## Table of work function and density of states near the Fermi level for films with (001) faces

We calculated the work function and density of states near the Fermi level of 12 films with (001) faces with LDA in VASP 6.6.1, and the table summarizes the results. Before these calculations, the structures were relaxed with a different method, PBEsol.

| crystal | crystal structure | film | work function (eV) | DOS within 0.2 eV of the Fermi level (states/eV per atom) |
|---|---|---|---|---|
| Al3Fe2(001) | I4/mmm | 14.2 Å | 3.392 | 0.81 |
| LaMg2Ni(001) | Cmcm | 12.4 Å | 3.409 | 0.56 |
| ZrSi(001) | Pnma | 7.9 Å | 4.122 | 0.87 |
| TiSi(001) | Pnma | 19.9 Å | 4.290 | 0.60 |
| Al2Cu(001) | P2/m | 6.6 Å | 4.460 | 0.50 |
| HfTiZn(001) | – | 11 Å, Hf at the surface | 4.524 | 1.03 |
| ScAs(001) | – | 14 Å, Sc at the surface | 4.575 | 0.14 |
| NiGe(001) | Pnma | 5.7 Å | 4.585 | 0.55 |
| MnSi(001) | P2_13 | 6.7 Å | 4.595 | 0.74 |
| TiC(001) | rock salt | 12.9 Å | 4.871 | 0.14 |
| PdSe2(001) | Pa-3 | 6.3 Å | 5.260 | 0.27 |
| Co3Se4(001) | – | 11 Å, Se at the surface | 5.270 | 0.91 |

Compare LaMg2Ni(001) and NiGe(001). Their densities of states near the Fermi level are almost equal, 0.56 states/eV per atom and 0.55 states/eV per atom, while the work function is 3.409 eV for LaMg2Ni(001) and 4.585 eV for NiGe(001). The density of states near the Fermi level and the work function do not appear to be related in any clear way for these crystals.